Films that contain phosphorus: electron affinity and band gap

Below are 9 films that contain phosphorus. Their electron affinity and band gap come from calculations with PBE+D3(BJ) in SIESTA. The crystal structures were relaxed with PBEsol before these calculations.

```
crystal             crystal structure                   film  electron affinity (eV)  band gap (eV)
GaIn4AsP4(010)                     Cm                  8.2 Å                   3.765           1.29
Ga2InP3(11-20)                   P3m1                  5.9 Å                   4.699           0.49
Al5As2P3(100)                    Imm2                  5.9 Å                   5.044           0.25
Ga2AsP(11-20)                    P3m1                  7.8 Å                   3.659           1.62
Al4Ga2Sb3P3(11-20)                  –  9 Å, P at the surface                   4.238           0.67
AlIn2P3(100)                     Imm2                  8.1 Å                   3.834           1.43
In6SbAs2P3(10-10)                P31m                  6.4 Å                   4.127           0.91
Al4AsP3(010)                       Cm                  3.9 Å                   3.568           2.18
In2AsP(110)                     I-42d                  4.2 Å                   3.427           1.73
```

- The band gap and the electron affinity tend to move in opposite directions. A crystal with a larger band gap usually has a smaller electron affinity.
- Compare AlIn2P3(100) with GaIn4AsP4(010). The band gap is larger for AlIn2P3(100) (1.43 eV) than for GaIn4AsP4(010) (1.29 eV). But the electron affinity of AlIn2P3(100) (3.834 eV) is larger than that of GaIn4AsP4(010) (3.765 eV).
- Of all the crystals, Al4AsP3(010) has the largest band gap (2.18 eV). Al5As2P3(100) has the smallest band gap (0.25 eV).